For 9 crystals that contain palladium, the volume per atom and density below were calculated with EAM using LAMMPS. Mean atomic mass is derived from composition and is not a calculated result.

| crystal | volume per atom (Å³) | mean atomic mass (u) | density (g/cm³) |
|---|---|---|---|
| Ta2Ni5Pd5 (Pmmm) | 13.776 | 99 | 11.9 |
| FeCoNi2PdPt3 (Pmm2) | 12.790 | 115 | 15.0 |
| Fe3Pd4Pt (Pmmm) | 13.593 | 99 | 12.0 |
| Ni2AuPd (I-4m2) | 13.613 | 105 | 12.8 |
| Fe3Pd4Pt (P4/mmm) | 13.565 | 99 | 12.1 |
| Pd2Pt (Cmcm) | 14.652 | 136 | 15.4 |
| NiAuPdPt (Cm) | 14.420 | 139 | 16.0 |
| FeNiPdPt (P2/m) | 12.843 | 104 | 13.4 |
| Fe3CoNiPd (Cm) | 12.130 | 65 | 8.9 |

The density ranges from 8.9 g/cm³ for Fe3CoNiPd to 16.0 g/cm³ for NiAuPdPt. A higher mean atomic mass tends to go with a higher density. Ni2AuPd is an exception: its mean atomic mass is higher than that of FeNiPdPt (105 u against 104 u), yet its density is lower (12.8 g/cm³ against 13.4 g/cm³). Density is mean atomic mass over volume per atom. For Ni2AuPd the volume per atom is 13.613 Å³, for FeNiPdPt only 12.843 Å³, so Ni2AuPd is less dense despite its heavier atoms. The 6 crystals that contain platinum have a mean density of 14.0 g/cm³, the others one of 11.2 g/cm³.